**Bulk modulus, mean nearest-neighbour distance and shear modulus of crystals of space group C2/m**

The table below lists the bulk modulus, mean nearest-neighbour distance and shear modulus of 8 crystals of space group C2/m, all calculated with LDA in CP2K.

```
crystal,bulk modulus (GPa),mean nearest-neighbour distance (Å),shear modulus (GPa)
SiSnC,115.0,1.8820,75
Si3Ge,91.4,2.3406,64
Ge7TeSe6,67.7,2.7570,52
GaIn2Se3,33.2,2.5636,20
InS,41.1,2.5253,21
GeSn2Te4,40.2,2.9288,16
InSe,34.0,2.6564,18
GeSn2Se4,50.8,2.7220,19
```

Looking down the mean nearest-neighbour distance column, the largest value belongs to GeSn2Te4 (2.9288 Å) and the smallest to SiSnC (1.8820 Å). A larger mean nearest-neighbour distance mostly goes with a lower shear modulus in this table, although the trend is not strict. Ge7TeSe6 goes against this: its mean nearest-neighbour distance is larger than that of GaIn2Se3 (2.7570 Å against 2.5636 Å), yet its shear modulus is higher (52 GPa against 20 GPa).